### Values of density of states near the Fermi level and work function for a set of films with (100) faces

Below are the density of states near the Fermi level and work function of 13 films with (100) faces, all calculated with PBEsol in VASP.

```
crystal             crystal structure                     film  DOS within 0.2 eV of the Fermi level (states/eV per atom)  work function (eV)
Ti4CN(100)                      I-4m2                    8.3 Å                                                      0.567               3.551
ScZnPd(100)                      Cmcm                    6.4 Å                                                      0.785               4.002
Hf2TaSi2(100)                       –  14 Å, Hf at the surface                                                      0.702               4.045
CeRh2P2(100)                   P4/nmm                    4.1 Å                                                      1.236               4.253
AlB2PN2(100)                     Imm2                    6.4 Å                                                      0.079               4.324
SrRuO3(100)                      Pnma                    5.5 Å                                                      0.863               4.330
GaMoAs(100)                      I4mm                    8.2 Å                                                      0.624               4.521
InNi2AuPd2Sb2(100)                  –   7 Å, Au at the surface                                                      0.641               4.613
MnFeGe4(100)                     I422                    8.8 Å                                                      0.714               4.618
NiCuAg4Sn2(100)                     –   9 Å, Cu at the surface                                                      0.455               4.697
TiWSi2Ge2(100)                     C2                    4.2 Å                                                      0.604               4.705
NiPtMo(100)                      Imm2                    6.7 Å                                                      1.099               4.820
Cu3Se2(100)                   P-42_1m                   12.5 Å                                                      0.680               5.481
```

For these crystals, the density of states near the Fermi level does not follow the work function in any obvious way. For AlB2PN2(100) and SrRuO3(100), a similar work function (4.324 eV, 4.330 eV) goes with a clearly different density of states near the Fermi level (0.079 states/eV per atom, 0.863 states/eV per atom). Of all the crystals here, CeRh2P2(100) has the highest density of states near the Fermi level (1.236 states/eV per atom) and AlB2PN2(100) the lowest (0.079 states/eV per atom).